**Table of distance to the site's neighbours, change in volume per atom and maximum gap near the Fermi level: point defects in crystals that contain oxygen**

Calculated values of distance to the site's neighbours, change in volume per atom and maximum gap near the Fermi level are given below for 19 point defects in crystals that contain oxygen. All calculations used r2SCAN and were run in the unnamed plane-wave code.

<table>
<tr><th>crystal</th><th>crystal structure</th><th>defect</th><th>mean distance to neighbours (Å)</th><th>change in volume (%)</th><th>max. gap near the Fermi level (eV)</th></tr>
<tr><td>La2O3</td><td>P-3m1</td><td>Br-doped, cell of 45 atoms</td><td>2.8475</td><td>4.02</td><td>3.82</td></tr>
<tr><td>BaTiO3</td><td>Amm2</td><td>Ca-doped, cell of 40 atoms</td><td>2.8030</td><td>-1.42</td><td>2.65</td></tr>
<tr><td>YGaO3</td><td>Pnma</td><td>Se-doped, cell of 40 atoms</td><td>2.4767</td><td>4.58</td><td>3.64</td></tr>
<tr><td>PbTiO3</td><td>P2_1/m</td><td>Sn-doped, cell of 30 atoms</td><td>2.3827</td><td>-1.20</td><td>2.73</td></tr>
<tr><td>Li2ScInO4</td><td>I-4m2</td><td>Na-doped, cell of 32 atoms</td><td>2.2424</td><td>1.62</td><td>3.57</td></tr>
<tr><td>NbAlO4</td><td>Pbcn</td><td>Hg-doped, cell of 48 atoms</td><td>2.1882</td><td>2.97</td><td>2.44</td></tr>
<tr><td>SiSn6O8</td><td>F-43m</td><td>8.33% Bi</td><td>2.1697</td><td>-0.84</td><td>0.40</td></tr>
<tr><td>YAlO3</td><td>Pnma</td><td>Sn-doped, cell of 40 atoms</td><td>2.1484</td><td>5.04</td><td>4.30</td></tr>
<tr><td>BaZn2O3</td><td>Immm</td><td>5.56% In</td><td>2.1366</td><td>1.79</td><td>1.91</td></tr>
<tr><td>ZrO2</td><td>Pca2_1</td><td>Ti-doped, cell of 48 atoms</td><td>2.1130</td><td>-0.47</td><td>3.46</td></tr>
<tr><td>HfTi3O8</td><td>Immm</td><td>Sn-doped, cell of 36 atoms</td><td>2.0539</td><td>1.33</td><td>2.44</td></tr>
<tr><td>MgO</td><td>wurtzite</td><td>6.25% N</td><td>2.0530</td><td>0.50</td><td>2.02</td></tr>
<tr><td>LiNbO3</td><td>R3c</td><td>25% Te</td><td>2.0442</td><td>0.76</td><td>2.31</td></tr>
<tr><td>CaSnO3</td><td>R-3</td><td>25% Ga</td><td>2.0261</td><td>-2.09</td><td>3.83</td></tr>
<tr><td>ZnCd3O4</td><td>P-43m</td><td>Li-doped, cell of 32 atoms</td><td>2.0222</td><td>-0.55</td><td>0.49</td></tr>
<tr><td>SnO2</td><td>rutile</td><td>6.25% Pd</td><td>2.0139</td><td>-0.71</td><td>1.91</td></tr>
<tr><td>LuVO4</td><td>I4_1/a</td><td>Ta-doped, cell of 24 atoms</td><td>1.8642</td><td>1.66</td><td>3.02</td></tr>
<tr><td>SiO2</td><td>I-42d</td><td>6.25% Li</td><td>1.8303</td><td>2.64</td><td>4.87</td></tr>
<tr><td>MgO2</td><td>Pa-3</td><td>12.5% B</td><td>1.3131</td><td>12.26</td><td>1.31</td></tr>
</table>

SiO2 with 6.25% Li shows the largest maximum gap near the Fermi level in the table, at 4.87 eV, whilst SiSn6O8 with 8.33% Bi shows the smallest, at 0.40 eV. The maximum gap near the Fermi level and the change in volume per atom do not appear to be related in any consistent way here. Br-doped La2O3 and CaSnO3 with 25% Ga are almost level on maximum gap near the Fermi level, at 3.82 eV and 3.83 eV, yet the change in volume per atom is 4.02 % for the one and -2.09 % for the other.